This entry collects 12 films with (11-20) faces. For each one, the density of states near the Fermi level and work function were calculated with LDA, and the runs were done in GPAW 26.7.0. The crystal structures were relaxed beforehand with PBE, a different method from the one used for the values here.

```
crystal         crystal structure                    film  DOS within 0.2 eV of the Fermi level (states/eV per atom)  work function (eV)
Ge2PbC(11-20)               P-6m2                   9.8 Å                                                      0.259                4.18
TiMnSb2(11-20)              P-3m1                   8.0 Å                                                      0.804                4.65
CuPt(11-20)                  R-3m                   8.2 Å                                                      0.839                5.27
Ni2AsI(11-20)                   –   8 Å, I at the surface                                                      0.626                4.90
CaMg(11-20)                     –  7 Å, Ca at the surface                                                      1.012                2.80
TiBeB(11-20)                P-6m2                   8.2 Å                                                      0.578                4.50
AuPdSn2(11-20)              P-3m1                   6.3 Å                                                      0.454                4.49
ZnNiSe2(11-20)               R-3m                   3.6 Å                                                      1.214                5.18
VP(11-20)               NiAs type                  11.0 Å                                                      0.901                4.76
TiWC(11-20)                  P3m1                   7.5 Å                                                      0.822                3.95
CuSi2P3(11-20)               P3m1                   7.5 Å                                                      0.488                4.87
Mo5P2C3(11-20)                  –   7 Å, P at the surface                                                      0.573                4.80
```

If you sort the entries by work function, the density of states near the Fermi level does not follow any clear pattern. At 5.27 eV, CuPt(11-20) tops the table in work function, while CaMg(11-20) sits at the bottom with 2.80 eV.